For 9 crystals that contain caesium, we calculated the volume per atom and density with SevenNet-0, using SevenNet 0.13.0. The results are given below. Mean atomic masses are obtained from the formula and are not results of the calculations.

\begin{tabular}{lrrrr}
\hline
crystal & structure & mean atomic mass (u) & volume per atom (Å³) & density (g/cm³) \\
\hline
CsCaF3 & cubic perovskite & 46.00 & 19.2 & 4.0 \\
CsNaH2O2 & Pm & 31.65 & 19.3 & 2.7 \\
Cs2PO3F & Pnma & 51.97 & 22.2 & 3.9 \\
CsSnF3 & R3c & 61.72 & 23.9 & 4.3 \\
CsNbS3 & cubic perovskite & 64.40 & 24.0 & 4.4 \\
CsTmS2 & R-3m & 91.49 & 28.7 & 5.3 \\
Cs2LiInCl6 & R-3m & 60.03 & 29.7 & 3.4 \\
CsGaSe3 & P2\_1/c & 87.91 & 35.4 & 4.1 \\
CsPbBr3 & Pnma & 115.96 & 40.8 & 4.7 \\
\hline
\end{tabular}

The volume per atom mostly increases together with the mean atomic mass. Compared with Cs2LiInCl6, CsNbS3 has a higher mean atomic mass (64.40 u against 60.03 u) but a smaller volume per atom (24.0 Å³ against 29.7 Å³), contrary to the trend.